The following table gives calculated values for 9 crystals that contain lithium: the density and volume per atom, obtained with PET-OMAD-S in UPET. Of the listed quantities, the mean atomic mass is the one that does not depend on the calculations, since the formula determines it.

| crystal | structure | density (g/cm³) | mean atomic mass (u) | volume per atom (Å³) |
|---|---|---|---|---|
| LiBC | P6_3/mmc | 2.202 | 10 | 7.48 |
| LiBr | NiAs type | 3.654 | 43 | 19.73 |
| LiCdAs | half-Heusler | 5.325 | 65 | 20.19 |
| LiAuRh2Pb8 | P422 | 12.503 | 172 | 22.88 |
| Li2O | antifluorite | 2.067 | 10 | 8.00 |
| SrLiSb | Pnma | 4.521 | 72 | 26.48 |
| LiInH2F2 | R3m | 4.045 | 27 | 11.07 |
| Li3NbTeS3 | R3m | 2.465 | 42 | 28.43 |
| Li6WSiTe8 | P-42m | 3.780 | 80 | 34.99 |

No crystal in the table has a volume per atom above that of Li6WSiTe8, which is 34.99 Å³, and none has one below that of LiBC, which is 7.48 Å³. Crystals with a higher mean atomic mass tend to have a larger volume per atom as well, though not without exception. The trend does not hold for LiCdAs and Li3NbTeS3. Although LiCdAs has the higher mean atomic mass, 65 u compared with 42 u, its volume per atom of 20.19 Å³ is smaller than that of Li3NbTeS3, 28.43 Å³.